# Computed formation energy and mean nearest-neighbour distance of crystals of space group P3m1

We calculate the formation energy and mean nearest-neighbour distance of 7 crystals of space group P3m1 with r2SCAN+rVV10, using the unnamed code, and collect the results in the table below. The formula fixes the mean atomic mass, so this column is not a calculated result.

| crystal | formation energy (eV/atom) | mean atomic mass (u) | mean nearest-neighbour distance (Å) |
|---|---|---|---|
| Hf2VCN2 | -1.48 | 75 | 2.17 |
| HfNbV2N4 | -1.38 | 54 | 2.12 |
| Zr4Te3Se3S2 | -1.29 | 87 | 2.72 |
| Hf4Te3Se3S2 | -1.21 | 116 | 2.70 |
| Ti4Te3Se3S2 | -1.07 | 73 | 2.58 |
| WSnTe4 | 0.09 | 135 | 2.83 |
| Re2Sn2Te7Se | 0.13 | 132 | 2.83 |

The largest value of the formation energy belongs to Re2Sn2Te7Se (0.13 eV/atom) and the smallest to Hf2VCN2 (-1.48 eV/atom). In most cases a higher formation energy comes with a larger mean nearest-neighbour distance. A comparison of Ti4Te3Se3S2 and Zr4Te3Se3S2 runs against this tendency. Ti4Te3Se3S2 has the higher formation energy of the two (-1.07 eV/atom against -1.29 eV/atom), while its mean nearest-neighbour distance (2.58 Å) is smaller than that of Zr4Te3Se3S2 (2.72 Å). The series Ti4Te3Se3S2 -1.07 eV/atom, Zr4Te3Se3S2 -1.29 eV/atom, Hf4Te3Se3S2 -1.21 eV/atom replaces one element by its heavier group neighbours, and the formation energy goes up and down along the way.

Whether each crystal can be made lies outside what these calculations show, and some exist only on paper.